# Volume per atom and band gap of crystals of three elements

The volume per atom and band gap of 11 crystals of three elements are tabulated below. I obtained them from calculations with PBE+D3(BJ), carried out in VASP. I expect the PBE+D3(BJ) band gaps to be smaller than measured values, as is usual for this method.

| crystal | volume per atom (Å³) | band gap (eV) |
|---|---|---|
| CuBiSe2 (P3m1) | 26.4 | 0.00 |
| HfSnS4 (P2/m) | 22.2 | 0.00 |
| NbReS4 (P-3m1) | 18.0 | 0.00 |
| TiSeS (P2/m) | 19.2 | 0.00 |
| HfTiS4 (C2/c) | 19.8 | 0.17 |
| ZnHg2Te3 (C2) | 28.8 | 0.28 |
| ZrHf3S8 (C2/m) | 21.6 | 0.77 |
| GaInP2 (Pmn2_1) | 22.7 | 1.02 |
| AlB3N4 (C2/m) | 9.7 | 2.02 |
| SbAsO4 (P2_1/m) | 14.9 | 3.07 |
| BeBrCl (Ima2) | 24.4 | 5.78 |

Volume per atom and band gap do not appear to be related in any obvious way here. Crystals that contain sulfur (5 of them) average 0.19 eV in band gap, while the remaining ones average 2.03 eV.